For 11 crystals that contain copper we calculated the minimum optical phonon frequency and shear modulus with PET-MAD-S 1.6, using UPET, and the results are collected in the following table.

| crystal | structure | min. optical phonon at Γ (cm⁻¹) | shear modulus (GPa) |
|---|---|---|---|
| CuAgAuSn | P3m1 | 39 | 3 |
| InCuAsCl | I2_12_12_1 | 31 | 17 |
| Cu2HgSnTe4 | I-4 | 39 | 17 |
| In2CuAg | Pmm2 | 42 | 20 |
| CuAg5Sn2 | Pm | 61 | 21 |
| LiCdCu2 | P6_3/mmc | 66 | 22 |
| AlCuAg | Imma | -83 | 35 |
| Al3Cu | Cu3Au type | 114 | 44 |
| ZrHfCu | I4mm | 138 | 46 |
| TaCu5 | P6_322 | 53 | 59 |
| Al2Cu | antifluorite | 255 | 64 |

- The minimum optical phonon frequency spans from -83 cm⁻¹ for AlCuAg to 255 cm⁻¹ for Al2Cu.
- Crystals with a higher shear modulus mostly have a higher minimum optical phonon frequency as well.
- Not every pair fits. AlCuAg has a shear modulus of 35 GPa and In2CuAg one of 20 GPa, so the shear modulus of AlCuAg is higher, but the minimum optical phonon frequency of AlCuAg is lower: -83 cm⁻¹, compared with 42 cm⁻¹ for In2CuAg.
- The mean minimum optical phonon frequency is 15 cm⁻¹ for the 4 crystals that contain silver and 99 cm⁻¹ for those that do not.

Imaginary phonon frequencies are listed in the table as negative numbers. Where one appears, the structure is not stable in this form.